For 13 point defects in crystals that contain selenium, we calculate the maximum shift of a host atom and outward shift of the neighbours with CHGNet 0.3.0+D3(BJ), running the calculations in the chgnet package, and collect the results in the table below.

| crystal | crystal structure | defect | max. shift of a host atom (Å) | mean outward shift of neighbours (Å) |
|---|---|---|---|---|
| WSeS | P6_3mc | S-on-W antisite, cell of 24 atoms | 0.12 | 0.10 |
| Mo2Se3S | P3m1 | Mo vacancy (next to 3 S and 3 Se), cell of 23 atoms | 0.06 | −0.04 |
| Sb4Te3Se3 | C2/m | Se-on-Te antisite (6-fold site), cell of 30 atoms | 0.17 | −0.12 |
| Ga2In2Se3S | R3m | Ga-on-In antisite (site 1 of 2), cell of 32 atoms | 0.32 | −0.15 |
| W2Se3S | P3m1 | Se vacancy (site 3 of 3), cell of 23 atoms | 0.04 | 0.01 |
| GaIn3TeSe3 | P3m1 | In vacancy (site 2 of 3), cell of 31 atoms | 1.59 | −0.72 |
| HfSe2 | CdI2 type | Se vacancy, −0.75% biaxial strain in the (0001) plane, cell of 26 atoms | 0.13 | 0.13 |
| ZrSe2 | CdI2 type | Zr vacancy, cell of 26 atoms | 0.79 | 0.10 |
| W2SeS3 | – | Se-on-S antisite (site 2 of 3), sheet, cell of 36 atoms | 0.03 | 0.01 |
| BeSe | zinc blende | Be-on-Se antisite, cell of 54 atoms | 0.10 | 0.10 |
| In4TeSeS2 | P3m1 | S-on-Te antisite (site 1 of 2), cell of 48 atoms | 0.20 | −0.20 |
| BaSe | I4/mmm | Se vacancy, −0.75% biaxial strain in the (001) plane, cell of 31 atoms | 0.09 | 0.07 |
| GeSnSeS3 | P3m1 | S vacancy (site 3 of 3), cell of 23 atoms | 0.21 | 0.18 |

Knowing the maximum shift of a host atom of a crystal here tells us little about its outward shift of the neighbours. The mean outward shift of the neighbours reaches −0.36 Å in the 3 crystals that contain indium and 0.05 Å in the remaining crystals. No crystal here has an outward shift of the neighbours above that of the S vacancy in GeSnSeS3, 0.18 Å, and none falls below that of the In vacancy in GaIn3TeSe3, −0.72 Å.